## Results for films with (100) faces: work function, surface energy, density of states near the Fermi level and mean nearest-neighbour distance

Each row gives work function, surface energy, density of states near the Fermi level and mean nearest-neighbour distance for one of 10 films with (100) faces. The values come from r2SCAN calculations in VASP.

```
crystal,crystal structure,film,work function (eV),surface energy (J/m²),DOS within 0.2 eV of the Fermi level (states/eV per atom),mean nearest-neighbour distance (Å)
Cu3Ge(100),Pmmn,8.3 Å,4.76,1.04,0.26,2.5450
ZrTi2N3(100),C2/m,19.6 Å,2.35,1.24,0.37,2.1096
Lu2Pd2Pb(100),P4/mbm,7.7 Å,3.54,1.25,0.55,2.8392
TiRuO4(100),P-42_1m,7.0 Å,6.49,1.49,0.71,1.8647
NiSi(100),Pmmn,4.4 Å,4.70,1.60,0.32,2.2990
Cr2In(100),I4/mmm,9.0 Å,4.05,1.86,0.64,2.3604
IrRuO4(100),P-42_1m,8.9 Å,5.97,2.13,0.75,1.9295
RuMo(100),C2,14.0 Å,4.25,2.85,1.00,2.5699
WMoC(100),Pca2_1,9.0 Å,4.29,3.13,0.54,2.0756
TaWMo(100),Fmm2,6.4 Å,3.97,3.76,1.26,2.5930
```

For TaWMo(100) the surface energy is 3.76 J/m², the highest value here. For Cu3Ge(100) it is 1.04 J/m², the lowest value. The surface energy and the density of states near the Fermi level tend to increase together in this table. An exception: WMoC(100) has a higher surface energy than TiRuO4(100) (3.13 J/m² against 1.49 J/m²), yet its density of states near the Fermi level of 0.54 states/eV per atom is lower than the 0.71 states/eV per atom of TiRuO4(100).